Calculations with PBEsol in VASP 6.6.1 gave the volume per atom, formation energy and density of 7 crystals that contain carbon. These values are collected in the table. The mean atomic mass was worked out from the formula. The calculations did not produce it.

```
crystal	structure	volume per atom (Å³)	formation energy (eV/atom)	mean atomic mass (u)	density (g/cm³)
Nb4CrC2N3	P-6m2	10.3	-0.8648	48.97	7.911
ZrSiC2	P-4m2	13.1	0.0728	35.83	4.535
W3C	Pnma	12.9	0.0993	140.88	18.172
Hf2Si3Ge3C2	R3m	17.3	0.2096	68.31	6.574
TaNb3Si4C8	I-4m2	12.2	0.2307	41.76	5.669
Si5Ge6C	P3m1	19.7	0.2345	49.02	4.125
GePb4C3	P-4m2	21.5	1.2534	117.18	9.067
```

For GePb4C3, the formation energy is 1.2534 eV/atom. No other crystal here reaches that. At the other end stands Nb4CrC2N3, with -0.8648 eV/atom. The volume per atom tends to follow the formation energy. It is mostly larger where the formation energy is higher.

TaNb3Si4C8 is an exception. Its formation energy is higher than that of ZrSiC2, 0.2307 eV/atom against 0.0728 eV/atom. Yet its volume per atom is smaller, 12.2 Å³ against 13.1 Å³. 3 crystals in the table contain germanium. Their mean formation energy is 0.5658 eV/atom. The others average -0.1155 eV/atom. Not every crystal here is known to be makeable. Some exist only on paper. Calculations like these cannot settle that.